For 16 crystals that contain lithium we collect here the densities, obtained from calculations with PET-MAD-S 1.6 in UPET 0.3.1. The mean atomic mass column needs no calculation, since it is fixed by the formula of each crystal.

| crystal | mean atomic mass (u) | density (g/cm³) |
|---|---|---|
| NaLiB2H8 (Amm2) | 5.0 | 0.94 |
| Na2Li2TeSe (R3m) | 44.4 | 2.97 |
| Li3Sb (P6_3/mmc) | 35.6 | 3.02 |
| Rb2LiRhCl6 (P-3m1) | 49.3 | 3.24 |
| LiCdF3 (cubic perovskite) | 35.3 | 3.59 |
| LiZnP (half-Heusler) | 34.4 | 3.69 |
| KLiAgI3 (Pmm2) | 89.1 | 4.15 |
| LiZnAs (half-Heusler) | 49.1 | 4.76 |
| LiIn (R-3m) | 60.9 | 4.82 |
| Li2PbAsP (P4mm) | 65.4 | 5.08 |
| Li3Bi (Fm-3m) | 57.4 | 5.09 |
| NaLiGa8 (C2/m) | 58.8 | 5.12 |
| Li2ScTa (Pmm2) | 59.9 | 5.28 |
| LiInTe2 (I4/mcm) | 94.2 | 5.28 |
| Li2TaNbN2Cl2 (P3m1) | 48.3 | 6.06 |
| LiZrPb2 (P4/nmm) | 128.1 | 9.39 |

The density is highest for LiZrPb2 (9.39 g/cm³) and lowest for NaLiB2H8 (0.94 g/cm³). The mean atomic mass and the density broadly go together: where the mean atomic mass is higher, the density is usually higher as well. A counterexample is provided by KLiAgI3 and Li2TaNbN2Cl2. With a mean atomic mass of 89.1 u, KLiAgI3 lies above Li2TaNbN2Cl2 at 48.3 u, but its density, at 4.15 g/cm³, is lower than the 6.06 g/cm³ found for Li2TaNbN2Cl2. Density is the mean atomic mass divided by the volume per atom. For KLiAgI3 the heavier atoms are outweighed by the larger volume, 35.61 Å³ compared with 13.25 Å³ for Li2TaNbN2Cl2, and so KLiAgI3 is less dense. For the 3 crystals that contain sodium, the density averages 3.01 g/cm³. The other crystals in the table average 4.88 g/cm³.